Here we look at 13 crystals that contain caesium. For each one, PBE calculations in VASP 6.6.1 gave the minimum direct gap, transverse speed of sound, elastic constant C44 and formation energy shown in the table.

```
crystal     structure  minimum direct gap (eV)  transverse speed of sound (km/s)  C44 (GPa)  formation energy (eV/atom)
CsRbICl          P4mm                    4.059                              1.17       2.58                     -1.7794
Cs2SiF6         Fm-3m                    6.897                              1.30       6.02                     -3.1571
CsNaF2           R-3m                    5.460                              1.69      15.35                     -2.5694
Cs2LiLaCl6      Fm-3m                    4.575                              1.55       9.68                     -2.1816
CsRbCl2          R-3m                    4.815                              1.52       9.59                     -1.9830
CsAu3O2         P-3m1                    1.998                              0.54       1.51                     -0.4546
Cs2IBr         P4/mmm                    3.731                              1.16       3.73                     -1.7291
CsKICl            R3m                    3.793                              1.35       8.17                     -1.7839
CsLiMoO4        F-43m                    4.539                              1.93      18.35                     -2.2322
Cs2GaAgF6       Fm-3m                    2.663                              1.42      16.48                     -2.4304
CsLi6BiO6        R-3m                    1.483                              3.22      47.71                     -1.6885
Cs3NbO8         I-42m                    3.008                              1.52       7.95                     -1.4366
CsRbHfCl6       F-43m                    4.223                              1.16       5.26                     -2.0469
```

CsLi6BiO6 has the highest elastic constant C44, 47.71 GPa, and CsAu3O2 the lowest, 1.51 GPa. Crystals with a higher transverse speed of sound mostly have a higher elastic constant C44 as well. Not every pair follows this. For Cs2LiLaCl6 and Cs2GaAgF6 the transverse speed of sound is 1.55 km/s and 1.42 km/s, and the elastic constant C44 is 9.68 GPa and 16.48 GPa, so Cs2LiLaCl6 has the higher transverse speed of sound but the lower elastic constant C44.